The table lists the formation energy, mean nearest-neighbour distance and density of 10 crystals of space group I4/mmm, all calculated with MACE-MPA-0 in MACE 0.3.16.

| crystal | formation energy (eV/atom) | mean nearest-neighbour distance (Å) | density (g/cm³) |
|---|---|---|---|
| SnPb2Se3 | -0.53 | 3.05 | 7.26 |
| Zr2Zn | -0.20 | 2.93 | 6.74 |
| SrAl4 | -0.23 | 2.80 | 2.94 |
| RuMo2 | 0.11 | 2.72 | 10.68 |
| Zr3Hf2S10 | -1.28 | 2.70 | 5.17 |
| SrSe2 | -1.23 | 2.69 | 4.27 |
| TlNi2S2 | -0.32 | 2.46 | 7.06 |
| Ta2NbC3 | -0.61 | 2.23 | 12.05 |
| TiNb2N3 | -1.24 | 2.12 | 7.28 |
| Ta2O5 | -2.91 | 1.91 | 5.53 |

Where the mean nearest-neighbour distance is larger, the formation energy is usually higher too. The tendency does not hold for SnPb2Se3 and RuMo2. Of the two, SnPb2Se3 has the larger mean nearest-neighbour distance (3.05 Å against 2.72 Å), while its formation energy is lower: -0.53 eV/atom against 0.11 eV/atom. Likewise, Zr3Hf2S10 has a larger mean nearest-neighbour distance than Ta2NbC3 (2.70 Å and 2.23 Å, respectively), but the formation energy of Zr3Hf2S10 is lower, at -1.28 eV/atom against -0.61 eV/atom. Of all entries, RuMo2 shows the highest formation energy and Ta2O5 the lowest, with 0.11 eV/atom and -2.91 eV/atom respectively. Nearly equal in mean nearest-neighbour distance, at 2.72 Å and 2.69 Å, RuMo2 and SrSe2 still differ clearly in formation energy, at 0.11 eV/atom and -1.23 eV/atom.